**Crystals that contain zinc: effective electron mass, effective hole mass and minimum direct gap**

This entry gives effective electron mass, effective hole mass and minimum direct gap for 11 crystals that contain zinc. The values come from PBE calculations in CP2K. Structures were relaxed with PBEsol before these calculations. Mean atomic mass does not depend on the calculations. The formula fixes it.

| crystal | electron mass (mₑ) | hole mass (mₑ) | mean atomic mass (u) | minimum direct gap (eV) |
|---|---|---|---|---|
| ScZnInO4 (R3m) | 0.265 | 1.90 | 41 | 1.8 |
| Mg4Zn4Se3S5 (R3m) | 0.184 | 0.44 | 47 | 1.8 |
| Zn5Te4Se (I-4) | 0.088 | 0.20 | 92 | 1.3 |
| Zn6Te5Se (P3m1) | 0.116 | 0.23 | 92 | 0.7 |
| La2ZnSiO6 (P4/mmm) | 0.461 | 0.69 | 47 | 2.5 |
| Zn6CdHgS8 (P3m1) | 0.170 | 0.48 | 60 | 0.9 |
| Mg3Zn3W2N8 (Pm) | 0.977 | 1.39 | 47 | 3.2 |
| MgZn5S6 (R3) | 0.189 | 0.48 | 45 | 2.4 |
| La2ZnO4 (I4/mmm) | 0.496 | 0.68 | 58 | 2.9 |
| MgZn3O4 (Amm2) | 0.220 | 0.61 | 36 | 1.3 |
| Zn2SiGeN4 (Pc) | 0.263 | 1.06 | 36 | 2.7 |

Effective electron mass and minimum direct gap tend to rise together. Where the effective electron mass is larger, the minimum direct gap is mostly larger. MgZn3O4 goes against this: its effective electron mass is larger than that of Mg4Zn4Se3S5 (0.220 mₑ against 0.184 mₑ), yet its minimum direct gap is smaller (1.3 eV against 1.8 eV). Minimum direct gap ranges from 0.7 eV for Zn6Te5Se to 3.2 eV for Mg3Zn3W2N8. Some of these crystals exist only on paper. Calculations of this kind cannot tell which ones can be made.